For 6 crystals of space group Cmmm, the Poisson's ratio, formation energy and transverse speed of sound were obtained from PBE calculations carried out in VASP, and the results are compiled below. Unlike the other quantities, the mean atomic mass is fixed by the chemical formula and requires no calculation.

| crystal | mean atomic mass (u) | Poisson's ratio | formation energy (eV/atom) | transverse speed of sound (km/s) |
|---|---|---|---|---|
| SiGeO4 | 27.45 | 0.228 | -2.0901 | 5.53 |
| TiMo3 | 83.93 | 0.319 | -0.0622 | 3.17 |
| LuTaO4 | 69.99 | 0.293 | -3.2201 | 3.15 |
| TaAl | 103.97 | 0.320 | -0.2285 | 2.51 |
| AgMo3 | 98.93 | 0.398 | 0.2440 | 2.06 |
| Cs2Rb3KBr6 | 86.73 | 0.290 | -1.7879 | 1.33 |

Crystals with a higher transverse speed of sound tend to show a lower mean atomic mass. One counterexample is found in TaAl, whose transverse speed of sound is higher than that of Cs2Rb3KBr6 (2.51 km/s against 1.33 km/s) while its mean atomic mass is higher (103.97 u against 86.73 u).